Computed refractive index at 193 nm, reflectance at 589 nm and extinction coefficient at 193 nm: crystals that contain carbon

r2SCAN (shifted to the HSE06 gap) calculations in VASP give the refractive index at 193 nm, reflectance at 589 nm and extinction coefficient at 193 nm shown below for 10 crystals that contain carbon. Unlike the other columns, the mean atomic mass follows from the formula alone.

```
crystal           refractive index at 193 nm  mean atomic mass (u)  reflectance at 589 nm (%)  extinction coefficient at 193 nm
Al4C3 (R-3m)                            2.92                 20.57                       21.4                               2.3
AlGa7C6 (Pm)                            2.56                 41.94                       27.7                               2.1
Ga4C3 (R-3m)                            2.54                 44.99                       28.5                               2.1
ZnCN2 (R-3m)                            2.50                 26.35                       13.2                               1.6
LuScC3N6 (Cm)                           2.29                 30.91                       14.8                               1.3
ZnCdC2N4 (P-3m1)                        2.09                 32.23                       12.5                               1.4
CdCN2 (R-3m)                            2.02                 38.11                       11.6                               1.2
CuCNO (P6_3mc)                          1.71                 26.39                       10.1                               1.0
CuCSN (P6_3mc)                          1.61                 30.41                       14.3                               1.2
CuSeCN (P6_3mc)                         1.53                 42.13                       13.9                               1.2
```

Of all entries, Al4C3 has the highest refractive index at 193 nm, at 2.92, and CuSeCN the lowest, at 1.53. Crystals whose extinction coefficient at 193 nm is higher tend to have a higher refractive index at 193 nm as well. An exception: CuSeCN has the higher extinction coefficient at 193 nm (1.2 against 1.0 for CuCNO) but a lower refractive index at 193 nm (1.53 against 1.71). Averaged over the 3 crystals that contain copper, the refractive index at 193 nm is 1.62. For the rest it is 2.42.